**Calculated lattice parameter a and band gap of crystals of space group I4mm that contain germanium**

We calculated the lattice parameter a and band gap of 8 crystals of space group I4mm that contain germanium with r2SCAN+rVV10, using the unnamed plane-wave code, and the results are collected in the following table.

| crystal | a (Å) | band gap (eV) |
|---|---|---|
| SrNiGe3 | 4.3450 | 0.00 |
| SrRhGe3 | 4.4399 | 0.00 |
| SrIrGe3 | 4.4599 | 0.00 |
| SrPdGe3 | 4.4762 | 0.00 |
| Ge3SnO4 | 5.1015 | 0.81 |
| GeSn3O4 | 5.2748 | 0.32 |
| ZrTiGe2O6 | 5.4075 | 1.80 |
| CdGePb2O4 | 5.5654 | 0.72 |

The mean band gap is 0.91 eV for the 4 crystals that contain oxygen and 0.00 eV for the rest of the set. For most of the crystals, a larger band gap goes together with a larger lattice parameter a. An exception is Ge3SnO4: its band gap (0.81 eV) is larger than that of GeSn3O4 (0.32 eV), yet its lattice parameter a (5.1015 Å) is smaller than that of GeSn3O4 (5.2748 Å).